Volume per atom, density and formation energy of crystals that contain indium, calculated values

The following table reports calculated volume per atom, density and formation energy for 9 crystals that contain indium. The calculations were made with PET-MAD-S 1.6, and UPET was used throughout. The mean atomic mass is not a result of the calculations. It follows directly from the chemical formula.

| crystal | structure | volume per atom (Å³) | density (g/cm³) | mean atomic mass (u) | formation energy (eV/atom) |
|---|---|---|---|---|---|
| Sc2AlInN4 | R-3m | 10.858 | 5.500 | 35.97 | -1.3975 |
| GaIn4As3P2 | R3m | 26.214 | 5.167 | 81.57 | -0.3800 |
| Al4GaInN6 | P3m1 | 11.396 | 4.572 | 31.38 | -1.1678 |
| In5Pb3 | C222 | 28.450 | 8.724 | 149.46 | 0.0198 |
| Ti12GaIn2Sn | P-6m2 | 17.527 | 5.877 | 62.03 | -0.2677 |
| Sc3In5N8 | Cmm2 | 15.227 | 5.596 | 51.31 | -0.7668 |
| GaIn3As3P | Amm2 | 26.330 | 5.281 | 83.74 | -0.3855 |
| NbIn | I4_1/amd | 19.697 | 8.756 | 103.86 | 0.0094 |
| GaIn3N4 | P2/m | 11.836 | 8.246 | 58.78 | 0.0448 |

The values of density lie between 4.572 g/cm³, found for Al4GaInN6, and 8.756 g/cm³, found for NbIn. Taken as a whole, the table shows a higher formation energy for crystals whose density is higher. Compare Sc2AlInN4 and GaIn4As3P2: the density is higher for Sc2AlInN4 (5.500 g/cm³ against 5.167 g/cm³), whereas the formation energy of Sc2AlInN4 is lower (-1.3975 eV/atom against -0.3800 eV/atom). This does not follow the tendency. The formation energy of Sc2AlInN4 is -1.3975 eV/atom, that of Sc3In5N8 is -0.7668 eV/atom, even though the two crystals hardly differ in density (5.500 g/cm³ and 5.596 g/cm³).